For 13 crystals that contain nitrogen, the Poisson's ratio, elastic constant C33, formation energy and Debye temperature were calculated with PBEsol, using VASP 6.6.1, and are collected in the table below.

\begin{tabular}{lrrrrr}
\hline
crystal & structure & Poisson's ratio & C33 (GPa) & formation energy (eV/atom) & elastic Debye temperature (K) \\
\hline
VN & NiAs type & 0.221 & 858 & -1.290 & 993.46 \\
ScAl2GaN4 & P4mm & 0.202 & 391 & -1.189 & 914.78 \\
TiMoN2 & P-3m1 & 0.223 & 799 & -1.200 & 859.01 \\
NbMo3N4 & P-6m2 & 0.237 & 782 & -0.808 & 780.91 \\
ScAl2InN4 & R3m & 0.241 & 488 & -1.060 & 765.90 \\
Ti4AlSiN2 & P-6m2 & 0.223 & 327 & -1.347 & 731.05 \\
InB2N3 & P3m1 & 0.297 & 679 & -0.228 & 705.21 \\
Nb6C5N & P-31m & 0.304 & 594 & -0.691 & 636.05 \\
Hf2TaC2N & P-3m1 & 0.217 & 521 & -1.288 & 560.22 \\
InBPN & R3m & 0.264 & 343 & -0.226 & 530.59 \\
MgSnN2 & P3m1 & 0.297 & 200 & -0.358 & 464.35 \\
Zr2Nb2CN & P4mm & 0.310 & 301 & -0.729 & 460.60 \\
Hf3Sn3N8 & R3 & 0.385 & 194 & -0.674 & 256.24 \\
\hline
\end{tabular}

There is a general trend in the table. When the elastic constant C33 is higher, the Debye temperature is in most cases higher as well. An exception can be seen in InB2N3 and ScAl2GaN4. With an elastic constant C33 of 679 GPa against 391 GPa, InB2N3 has the higher elastic constant C33, and still its Debye temperature is lower: 705.21 K against 914.78 K for ScAl2GaN4. The highest elastic constant C33 belongs to VN, at 858 GPa. The lowest elastic constant C33 belongs to Hf3Sn3N8, at 194 GPa.